## Outward shift of the neighbours and defect formation energy computed for a set of molybdenum vacancies

The table lists 7 molybdenum vacancies with their outward shift of the neighbours and defect formation energy. We calculated these values with PBE+D3(BJ), using VASP 6.6.1.

| crystal | crystal structure | defect | mean outward shift of neighbours (Å) | defect formation energy (eV) |
|---|---|---|---|---|
| WMo3Se2S6 | P-6m2 | Mo vacancy (site 2 of 2), cell of 35 atoms | 0.051 | 6.83 |
| Nb2Mo2Te3Se5 | Pm | Mo vacancy (site 1 of 2), cell of 23 atoms | -0.038 | 3.69 |
| TiMo3Te4S4 | P3m1 | Mo vacancy (next to 3 S and 3 Te), cell of 35 atoms | 0.004 | 3.92 |
| WMoSeS3 | Cm | Mo vacancy, cell of 35 atoms | -0.015 | 6.49 |
| WMoTe2Se2 | P3m1 | Mo vacancy, cell of 23 atoms | -0.073 | 3.88 |
| MoTeS | P-3m1 | Mo vacancy (next to 6 S), cell of 35 atoms | 0.203 | 5.92 |
| Mo2TeSe2S | P3m1 | Mo vacancy (next to 3 Se and 3 Te), +1.6% biaxial strain in the (0001) plane, cell of 23 atoms | -0.085 | 3.81 |

In most cases, the crystals with a higher defect formation energy also have a larger outward shift of the neighbours. The trend does not hold for the Mo vacancy in WMo3Se2S6 and the Mo vacancy in MoTeS. The Mo vacancy in WMo3Se2S6 has a defect formation energy of 6.83 eV, which is higher than the 5.92 eV of the Mo vacancy in MoTeS. Its outward shift of the neighbours of 0.051 Å is still smaller than the 0.203 Å of the Mo vacancy in MoTeS. We separate the 3 crystals that contain tungsten from the rest. Their mean defect formation energy is 5.73 eV, against 4.33 eV for the others.

Each defect is neutral. Its energy is computed for atoms exchanged with the pure elements.